## Results for crystals that contain mercury: minimum optical phonon frequency and density

The values of minimum optical phonon frequency and density shown here for 8 crystals that contain mercury were obtained from calculations with r2SCAN, run in the unnamed code.

| crystal | structure | min. optical phonon at Γ (cm⁻¹) | density (g/cm³) |
|---|---|---|---|
| Zn3HgTe2Se2 | P3m1 | 21 | 6.2 |
| Hg3TeSeS | P3m1 | 15 | 7.7 |
| MgHg4Se5 | I-4m2 | 15 | 7.0 |
| ZnHgSe2 | Pmn2_1 | 18 | 6.8 |
| Hg5TeSeS3 | R3m | 14 | 7.6 |
| LiHgSi12 | P6/mmm | −148 | 2.2 |
| Mg2ZnHgSe4 | P4mm | −58 | 5.8 |
| BeHg2S3 | Imm2 | 23 | 6.5 |

No clear connection between minimum optical phonon frequency and density can be seen among these crystals. Averaged over the 3 crystals that contain sulfur, the density is 7.3 g/cm³, while the remaining crystals average 5.6 g/cm³. Of all the entries, Hg3TeSeS reaches the highest density and LiHgSi12 the lowest, with 7.7 g/cm³ and 2.2 g/cm³ respectively.

Imaginary phonon frequencies are written as negative numbers in the following table, and any structure with such a frequency is not stable in the form considered.